**A table of maximum atomic spin moment and maximum gap near the Fermi level for point defects in crystals that contain oxygen**

In this example we computed the maximum atomic spin moment and maximum gap near the Fermi level of 9 point defects in crystals that contain oxygen. Every calculation used r2SCAN+rVV10 and was run in the unnamed code. All structures had been relaxed with HSE06 before we ran the calculations described here.

```
crystal     crystal structure                      defect  max. spin moment of an atom (μB)  max. gap near the Fermi level (eV)
SrAl4O7                  C2/c  Cd-doped, cell of 48 atoms                              0.54                                 3.2
BaNi2As2O8                R-3  Ge-doped, cell of 52 atoms                              1.68                                 2.4
BaAl2O4                P6_322                      25% Pb                              0.22                                 2.3
PbTiO3                 P2_1/m  Bi-doped, cell of 30 atoms                              0.17                                 2.1
Nb2O5                    C2/c  Fe-doped, cell of 28 atoms                              1.97                                 1.4
AuPO4                    C2/c  Sn-doped, cell of 36 atoms                              0.50                                 1.1
CaGe2O5                  Pbam   P-doped, cell of 32 atoms                              0.42                                 1.1
Ba2LaRuO6                 R-3  Se-doped, cell of 30 atoms                              1.78                                 0.8
LiRuBi2O6              P2_1/c  Sn-doped, cell of 40 atoms                              1.62                                 0.4
```

In this set of crystals, the maximum gap near the Fermi level told us little about the maximum atomic spin moment. We saw no clear pattern between them.